Calculated minimum direct gaps of crystals of two elements

Listed below are the minimum direct gaps of 7 crystals of two elements, as calculated with PBE in VASP. The geometries used here had been obtained beforehand by relaxation with LDA. The mean atomic mass listed in the table is obtained from the formula alone, not from the calculations.

| crystal | structure | minimum direct gap (eV) | mean atomic mass (u) |
|---|---|---|---|
| SiO2 | P4_12_12 | 5.8 | 20.0 |
| SiC | wurtzite | 4.0 | 20.0 |
| SiS2 | I-42d | 2.9 | 30.7 |
| Ta2O5 | Pmm2 | 2.8 | 63.1 |
| SnO2 | rutile | 1.3 | 50.2 |
| SnC | P6_3mc | 1.0 | 65.4 |
| FeS2 | Pa-3 | 0.3 | 40.0 |

The largest minimum direct gap in the table is found for SiO2 (5.8 eV), and the smallest minimum direct gap for FeS2 (0.3 eV). Crystals with a higher mean atomic mass tend to have a smaller minimum direct gap.

The tendency does not hold for Ta2O5 and FeS2. With a mean atomic mass of 63.1 u, Ta2O5 exceeds FeS2 (40.0 u), but its minimum direct gap, 2.8 eV, is larger than that of FeS2, 0.3 eV. When the table is divided into the 3 crystals that contain silicon and the others, mean minimum direct gaps of 4.2 eV and 1.3 eV are found, respectively.